Listed: 10 crystals of space group C2/c that contain phosphorus, with their volume per atom and formation energy from PBE calculations in VASP. PBE usually gives volumes slightly larger than measured, and so densities slightly too low.

```
crystal    volume per atom (Å³)  formation energy (eV/atom)
PrFe4P6                    14.1                       −0.43
VMn2P12                    14.5                       −0.37
NbMn2P12                   15.0                       −0.41
HfCo2P12                   15.4                       −0.43
Li5TiP3                    16.6                       −0.78
PdP2                       17.1                       −0.46
PtP2                       17.1                       −0.61
Li5HfP3                    17.6                       −0.82
Li5ZrP3                    17.9                       −0.82
Na2NdMnP2                  23.6                       −0.50
```

Mean formation energy: −0.81 eV/atom for the 3 crystals that contain lithium, −0.46 eV/atom for the rest. Formation energy and volume per atom mostly run opposite: a higher formation energy usually means a smaller volume per atom. An exception: the formation energy of Na2NdMnP2 is higher than that of Li5TiP3 (−0.50 eV/atom against −0.78 eV/atom), but its volume per atom is larger (23.6 Å³ against 16.6 Å³).